Band gap, net spin moment per atom and mean nearest-neighbour distance in a set of crystals that contain bromine

For 10 crystals that contain bromine, the band gap, net spin moment per atom and mean nearest-neighbour distance were calculated with r2SCAN using the unnamed plane-wave code, and the results are given below.

```
crystal,band gap (eV),net moment per atom (μB),mean nearest-neighbour distance (Å)
CsVBr3 (P6_3/mmc),1.727,0.60,2.8836
CsFeBr4 (P4/mmm),0.895,0.00,2.7544
K2OsBr6 (Fm-3m),0.000,0.22,2.7496
KFeBr4 (P4/mmm),0.872,0.00,2.7483
CsRbCuBr4 (I-4m2),0.786,0.14,2.7474
Ba2Fe2Se2Br2O (I4/mmm),0.000,0.87,2.7442
Tl2OsBr6 (Fm-3m),0.000,0.22,2.7406
RbKCuBr4 (I-4m2),0.742,0.14,2.6941
Na3CrBr6 (P-31c),2.428,0.30,2.6520
CoPtBr6 (R-3),0.978,0.38,2.5176
```

Comparing the net spin moment per atom with the band gap across the table reveals no clear pattern.

Whether all of these crystals can be made is not shown by the calculations, and some exist only on paper.